### Table of Young's modulus and maximum zone-centre phonon frequency without LO shift for crystals of space group P3m1

Using r2SCAN as implemented in the unnamed code, the Young's modulus and maximum zone-centre phonon frequency without LO shift were computed for 14 crystals of space group P3m1. The table summarizes these values.

```
crystal	Young's modulus (GPa)	max. phonon at Γ, no LO shift (cm⁻¹)
CdHg2Te2Se	37	157.16
CdHgTeSe	35	171.57
Hg4SeS3	39	273.99
AlGaBi2	63	289.20
Al3GaIn2Sb6	72	324.00
Zn2Hg2SeS3	58	325.57
Mg6TeSe5	44	329.91
TiAl2Rh	159	351.24
Al3CoRh	195	384.71
ZrNbSi	113	402.26
TaWMoP3	347	428.39
Al4SbAs2P	104	437.43
Si7Ge5	154	491.12
VSiC2	275	819.34
```

As a rule, though not without exceptions, the crystals whose maximum zone-centre phonon frequency without LO shift is higher are also those whose Young's modulus is higher. A case that does not fit is that of Al4SbAs2P and TiAl2Rh. The maximum zone-centre phonon frequency without LO shift is 437.43 cm⁻¹ for Al4SbAs2P and 351.24 cm⁻¹ for TiAl2Rh, and the Young's modulus is 104 GPa and 159 GPa, so the crystal with the higher maximum zone-centre phonon frequency without LO shift here has the lower Young's modulus. Of all the entries, CdHgTeSe shows the lowest Young's modulus and TaWMoP3 the highest, with values of 35 GPa and 347 GPa respectively. Averaged over the 5 crystals that contain selenium, the Young's modulus is 43 GPa. For the remaining crystals the mean is 165 GPa.